**Computed densities of states near the Fermi level for crystals of space group R3m**

We calculated the densities of states near the Fermi level of 9 crystals of space group R3m with PBEsol+D3(BJ) in GPAW 26.7.0 and list the results below. The crystal structures had been relaxed beforehand with PBE. Unlike the other columns, the mean atomic mass comes from the formula, not from the calculations.

| crystal | mean atomic mass (u) | DOS within 0.2 eV of the Fermi level (states/eV per atom) |
|---|---|---|
| BeGeAs2 | 58 | 0.07 |
| Ga2PN | 46 | 0.08 |
| BePbAs2 | 92 | 0.13 |
| Li4Au2GePb | 88 | 0.26 |
| Li4Au2SnPb | 93 | 0.26 |
| Li4AlAu2Pb | 82 | 0.29 |
| Li4GaAu2Pb | 87 | 0.29 |
| AlInSbP | 74 | 0.42 |
| AlInSbAs | 85 | 0.47 |

The density of states near the Fermi level ranges from 0.07 states/eV per atom for BeGeAs2 to 0.47 states/eV per atom for AlInSbAs. Ranked by mean atomic mass, the crystals show no orderly sequence in density of states near the Fermi level. Of the crystals listed, 3 contain aluminium. Their density of states near the Fermi level averages 0.39 states/eV per atom, that of the others 0.18 states/eV per atom.